### Computed outward shift of the neighbours and gap between filled and empty levels for a set of oxygen vacancies in crystals that contain oxygen

I calculated the outward shift of the neighbours and gap between filled and empty levels of 7 oxygen vacancies in crystals that contain oxygen with PBEsol, using VASP, and the values are collected below.

```
crystal     crystal structure                                               defect  mean outward shift of neighbours (Å)  gap between filled and empty levels (eV)
SiGe3O8                    C2            O vacancy (site 3 of 4), cell of 23 atoms                                 -0.29                                     3.881
Ti4PbP6O24                R-3            O vacancy (site 2 of 4), cell of 34 atoms                                 -0.27                                     2.043
Mg2GeO4                  Imma            O vacancy (site 4 of 4), cell of 27 atoms                                 -0.16                                     2.376
Zn2SiO4                 I-42d                          O vacancy, cell of 27 atoms                                 -0.12                                     2.795
Mg3Zn2O5                 C2/m  O vacancy (next to 5 Mg and 1 Zn), cell of 29 atoms                                 -0.02                                     2.196
ScTaO4                     Pc            O vacancy (site 3 of 4), cell of 23 atoms                                 -0.01                                     0.243
Sc2SO2               P6_3/mmc                          O vacancy, cell of 29 atoms                                  0.06                                     0.539
```

In general, where the outward shift of the neighbours is larger, the gap between filled and empty levels tends to be smaller. An exception to this tendency: the O vacancy in Zn2SiO4 has an outward shift of the neighbours of -0.12 Å, above the -0.27 Å of the O vacancy in Ti4PbP6O24, but its gap between filled and empty levels (2.795 eV) is larger than that of the O vacancy in Ti4PbP6O24 (2.043 eV). The O vacancy in Sc2SO2 has the largest outward shift of the neighbours in the table (0.06 Å), and the O vacancy in SiGe3O8 has the smallest outward shift of the neighbours (-0.29 Å).